## Table of reflectance at 589 nm, refractive index at 193 nm and median optical transition energy for crystals of four elements

VASP 6.6.1 calculations at the r2SCAN (shifted to the QSGW gap) level gave the reflectance at 589 nm, refractive index at 193 nm and median optical transition energy of the 6 crystals of four elements listed here. No calculation enters the mean atomic mass, which follows from the formula.

| crystal | structure | mean atomic mass (u) | reflectance at 589 nm (%) | refractive index at 193 nm | median optical transition energy (eV) |
|---|---|---|---|---|---|
| LaScAl2O6 | P-3m1 | 33 | 8 | 2.1 | 12.9 |
| La2ScAlO6 | R-3 | 45 | 11 | 2.3 | 11.5 |
| La2AlGaO6 | R-3 | 47 | 11 | 2.3 | 11.7 |
| La2AlInO6 | R-3 | 52 | 10 | 2.3 | 11.4 |
| Ti2SnPbO6 | I4mm | 52 | 16 | 2.9 | 8.3 |
| Ba2BiSbO6 | R-3 | 70 | 12 | 2.5 | 9.8 |

Median optical transition energy and refractive index at 193 nm mostly move in opposite directions here. LaScAl2O6 has the highest median optical transition energy in the table (12.9 eV), and Ti2SnPbO6 has the lowest (8.3 eV).